Each row holds one of 16 crystals that contain caesium. The columns give bulk modulus and Young's modulus. The values come from calculations with PBE in VASP.

| crystal | bulk modulus (GPa) | Young's modulus (GPa) |
|---|---|---|
| CsRbSnBr6 (F-43m) | 8 | 11 |
| CsTlBrCl (P4mm) | 11 | 12 |
| Cs2Na2PBr (P4mm) | 12 | 16 |
| CsRbMg2Cl6 (P-6m2) | 14 | 11 |
| Cs2ClF (R-3m) | 16 | 18 |
| CsK3Cl4 (R-3m) | 16 | 21 |
| CsNaCl2 (R-3m) | 16 | 20 |
| CsRbKScH6 (F-43m) | 18 | 29 |
| Cs2SnPbCl6 (P4/mmm) | 23 | 25 |
| Cs2NaBiF6 (Fm-3m) | 30 | 40 |
| CsCdCl3 (cubic perovskite) | 30 | 37 |
| Cs2GaTlF6 (Fm-3m) | 34 | 35 |
| CsLiCrO4 (F-43m) | 34 | 34 |
| Cs2NaGaF6 (Fm-3m) | 35 | 43 |
| Cs2GaAgF6 (Fm-3m) | 41 | 28 |
| Cs2CdHgF6 (Fm-3m) | 51 | 50 |

In most pairs of crystals, the one with the higher bulk modulus also has the higher Young's modulus. Compare Cs2GaAgF6 with Cs2NaBiF6. The bulk modulus of Cs2GaAgF6 is higher: 41 GPa against 30 GPa. The Young's modulus of Cs2GaAgF6 is lower: 28 GPa against 40 GPa. The mean Young's modulus is 13 GPa for crystals that contain bromine. There are 3 of them. The remaining crystals average 30 GPa.